This table covers 8 crystals of space group Amm2 that contain oxygen. Its columns give the band gap and volume per atom. The numbers come from PBE calculations run in VASP. The column with the mean atomic mass needs no calculation. You can get it from the formula alone.

```json
[
  {"crystal": "SrHf2PbO6", "band gap (eV)": 3.475, "mean atomic mass (u)": 74.78, "volume per atom (Å³)": 14.4},
  {"crystal": "TiPbSO2", "band gap (eV)": 1.276, "mean atomic mass (u)": 63.83, "volume per atom (Å³)": 16.4},
  {"crystal": "BaHf2SnO6", "band gap (eV)": 3.494, "mean atomic mass (u)": 70.90, "volume per atom (Å³)": 14.7},
  {"crystal": "KMgZn3AsO3", "band gap (eV)": 0.440, "mean atomic mass (u)": 42.50, "volume per atom (Å³)": 17.3},
  {"crystal": "ZrHfS3O", "band gap (eV)": 0.000, "mean atomic mass (u)": 63.65, "volume per atom (Å³)": 19.8},
  {"crystal": "Ba2Sr2RuMoO8", "band gap (eV)": 0.163, "mean atomic mass (u)": 55.35, "volume per atom (Å³)": 15.0},
  {"crystal": "TiGeO3", "band gap (eV)": 2.064, "mean atomic mass (u)": 33.70, "volume per atom (Å³)": 12.6},
  {"crystal": "Ba2CaHf3O9", "band gap (eV)": 3.658, "mean atomic mass (u)": 66.28, "volume per atom (Å³)": 14.5}
]
```

Let us start with the volume per atom. ZrHfS3O has the largest volume per atom in the table, at 19.8 Å³. TiGeO3 has the smallest, at 12.6 Å³. There is a tendency in the table. Crystals with a larger band gap generally show a smaller volume per atom. It holds for most crystals, but not necessarily for all. Take BaHf2SnO6 and TiGeO3 as a counterexample. Their band gap values are 3.494 eV and 2.064 eV. Their volume per atom values are 14.7 Å³ and 12.6 Å³. So BaHf2SnO6 has the larger band gap, but its volume per atom is larger.